Elastic constant C11, mean nearest-neighbour distance and elastic constant C12 computed for crystals with the antifluorite structure

For 11 crystals with the antifluorite structure, the table gives the elastic constant C11, mean nearest-neighbour distance and elastic constant C12 as calculated in Quantum ESPRESSO at the PBEsol level.

\begin{tabular}{lrrr}
\hline
crystal & C11 (GPa) & mean nearest-neighbour distance (Å) & C12 (GPa) \\
\hline
Rb2Se & 26.7 & 3.44 & 10 \\
Li2Te & 48.1 & 2.79 & 17 \\
Na2O & 107.4 & 2.39 & 19 \\
Li2S & 85.8 & 2.45 & 20 \\
Ga2Hg & 54.2 & 2.76 & 51 \\
Ag2O & 143.2 & 2.45 & 87 \\
Cd2Pt & 122.8 & 2.73 & 92 \\
Al2Ru & 192.4 & 2.52 & 106 \\
Cu2C & 376.5 & 2.13 & 121 \\
Co2P & 475.6 & 2.20 & 138 \\
V2Ni & 206.6 & 2.39 & 165 \\
\hline
\end{tabular}

Crystals with a higher elastic constant C12 mostly have a higher elastic constant C11 as well. Ga2Hg and Na2O run counter to this tendency. The elastic constant C12 of Ga2Hg (51 GPa) exceeds that of Na2O (19 GPa), whereas the elastic constant C11 of Ga2Hg (54.2 GPa) is lower than that of Na2O (107.4 GPa).